Calculations with RPBE, run in GPAW 26.7.0, provide the Fermi velocity and net spin moment per atom of the 14 crystals of three elements in the table below. A relaxation with PBE precedes these calculations and supplies the structures. Unlike the other columns, the mean atomic mass comes from the formula alone, not from the calculations.

| crystal | structure | mean Fermi velocity (×10⁵ m/s) | mean atomic mass (u) | net moment per atom (μB) |
|---|---|---|---|---|
| MnFePt2 | I-4m2 | 3.2 | 125 | 1.844 |
| MnWSb2 | P-3m1 | 1.8 | 121 | 0.798 |
| VWSb2 | P-3m1 | 3.0 | 120 | 0.195 |
| Fe2PtRu | P4/mmm | 2.1 | 102 | 1.884 |
| CoCu2Pt | Cmmm | 2.8 | 95 | 0.522 |
| FeCoPd2 | Pmm2 | 3.0 | 82 | 1.354 |
| Co2CuAg | P3m1 | 4.7 | 72 | 0.850 |
| VCo2Sn | Heusler | 1.7 | 72 | 0.750 |
| TiCoCu2 | Pmmm | 3.2 | 58 | 0.111 |
| MnFeNi2 | I-4m2 | 3.1 | 57 | 1.846 |
| AlCo2Cu | P3m1 | 2.7 | 52 | 0.754 |
| FeCo2Si | Heusler | 3.2 | 50 | 1.374 |
| MnCo2Si | Heusler | 5.1 | 50 | 1.250 |
| VCo2Si | Heusler | 2.1 | 49 | 0.743 |

Of all entries, MnCo2Si has the highest Fermi velocity, at 5.1 ×10⁵ m/s, and VCo2Sn the lowest Fermi velocity, at 1.7 ×10⁵ m/s. The data give no clear link between the mean atomic mass and the Fermi velocity.